Calculations were carried out with the unnamed code at the PBEsol level for 9 crystals of space group Pnma. The minimum optical phonon frequency, band gap and maximum zone-centre phonon frequency without LO shift obtained are listed below.

| crystal | min. optical phonon at Γ (cm⁻¹) | band gap (eV) | max. phonon at Γ, no LO shift (cm⁻¹) |
|---|---|---|---|
| Ca2Si | 94.7 | 0.145 | 263.4 |
| CuBiS2 | 25.3 | 0.437 | 324.3 |
| LaLuS3 | 37.0 | 2.051 | 346.9 |
| YCuS2 | 33.2 | 0.938 | 374.3 |
| PdSi | 94.2 | 0.000 | 385.1 |
| NiSi | 156.1 | 0.000 | 410.0 |
| TiSi | 170.8 | 0.000 | 464.6 |
| CuPS | 58.3 | 0.000 | 470.9 |
| PbH2 | -335.6 | 0.784 | 1346.3 |

The band gap and the minimum optical phonon frequency are found to change in opposite directions in most cases. Not every pair fits. For Ca2Si the band gap is 0.145 eV and the minimum optical phonon frequency is 94.7 cm⁻¹. For CuPS they are 0.000 eV and 58.3 cm⁻¹. The minimum optical phonon frequency of Ca2Si is higher, although its band gap is larger. Averaged over the 4 crystals that contain silicon, the band gap is 0.036 eV. For the remaining crystals, the average is 0.842 eV. For the tabulated phonon frequencies, a negative sign marks an imaginary value. A structure that shows one or more such values is not stable in its present form.